Calculated density, elastic constant C13 and lattice parameter c for a set of crystals of space group R-3 that contain tin

For 6 crystals of space group R-3 that contain tin, the density, elastic constant C13 and lattice parameter c were computed with PET-OMat-S in UPET 0.3.1. The table shows them.

| crystal | density (g/cm³) | C13 (GPa) | c (Å) |
|---|---|---|---|
| MgSnSe3 | 4.975 | 33.2 | 18.4992 |
| FeCu5Sn6 | 7.880 | 44.7 | 15.3259 |
| Cu5AgSn6 | 7.765 | 50.1 | 15.6035 |
| NiCu5Sn6 | 7.935 | 56.5 | 15.2705 |
| MgSnO3 | 5.407 | 73.7 | 14.2812 |
| ZnSnO3 | 6.463 | 83.2 | 14.2786 |

As a tendency, a higher elastic constant C13 goes with a smaller lattice parameter c. Compare Cu5AgSn6 with FeCu5Sn6: elastic constant C13 50.1 GPa against 44.7 GPa, lattice parameter c 15.6035 Å against 15.3259 Å. The elastic constant C13 of Cu5AgSn6 is higher, and still its lattice parameter c is larger. The elastic constant C13 ranges from 33.2 GPa for MgSnSe3 to 83.2 GPa for ZnSnO3.